# Density of states near the Fermi level and volume per atom of crystals of space group C2/m that contain carbon

Listed below are 8 crystals of space group C2/m that contain carbon, each with its density of states near the Fermi level and volume per atom, all calculated with PBE as implemented in GPAW.

```
crystal     DOS within 0.2 eV of the Fermi level (states/eV per atom)  volume per atom (Å³)
SiGeC                                                            0.07                14.671
ZrCS                                                             0.24                15.142
Hf2Ta3C5                                                         0.27                11.712
HfTa4NbC4                                                        0.31                13.148
Ti2Ta2NbC5                                                       0.33                10.847
TaNb3C2N2                                                        0.35                11.017
ZrHf2MoC4                                                        0.36                12.042
Mn4AlGaC4                                                        0.65                10.528
```

The table shows a broad inverse tendency: where the density of states near the Fermi level is higher, the volume per atom is usually smaller. One departure concerns ZrHf2MoC4 and Ti2Ta2NbC5. With a density of states near the Fermi level of 0.36 states/eV per atom, ZrHf2MoC4 exceeds Ti2Ta2NbC5 (0.33 states/eV per atom), while its volume per atom, at 12.042 Å³, is larger than that of Ti2Ta2NbC5, at 10.847 Å³. The density of states near the Fermi level ranges from 0.07 states/eV per atom for SiGeC to 0.65 states/eV per atom for Mn4AlGaC4. Volumes calculated with PBE tend to be slightly larger than measured ones, so the densities are correspondingly a little too low.